Maximum shift of a host atom and outward shift of the neighbours for a set of point defects in crystals that contain oxygen

For 11 point defects in crystals that contain oxygen, the table gives the maximum shift of a host atom and outward shift of the neighbours as obtained from SevenNet-0 calculations carried out with SevenNet.

```
crystal,crystal structure,defect,max. shift of a host atom (Å),mean outward shift of neighbours (Å)
NbIr2WO8,Cmmm,"W-on-Ir antisite, cell of 24 atoms",0.09,0.02
SiGe2SnO8,Cmm2,"Ge vacancy (site 1 of 2), cell of 23 atoms",0.17,0.08
Ba3Hf2TiO9,P-3m1,"Ba vacancy (site 2 of 2), cell of 29 atoms",0.17,0.04
Hf4Si2GeSnO16,P-4m2,"O vacancy (site 1 of 4), cell of 23 atoms",0.27,-0.26
Fe3PO7,R3m,"O vacancy (2-fold site), cell of 32 atoms",0.37,-0.33
MgSiO3,Pnma,"Si vacancy, cell of 39 atoms",0.40,0.14
NbO2,I4_1/a,"Nb vacancy, cell of 23 atoms",0.40,0.15
AlInO3,R32,"O vacancy (next to 2 Al and 2 In), cell of 39 atoms",0.41,-0.09
AlGa3O6,R3,"O vacancy (site 2 of 2), cell of 39 atoms",0.51,-0.04
GeSn3O8,Cmmm,"O vacancy (site 2 of 3), cell of 23 atoms",0.73,-0.17
LiTaO3,R3c,"Ta vacancy, cell of 39 atoms",0.78,0.23
```

The maximum shift of a host atom does not follow the outward shift of the neighbours in any recognisable way here. The largest outward shift of the neighbours in the table belongs to the Ta vacancy in LiTaO3 (0.23 Å), the smallest to the O vacancy in Fe3PO7 (-0.33 Å).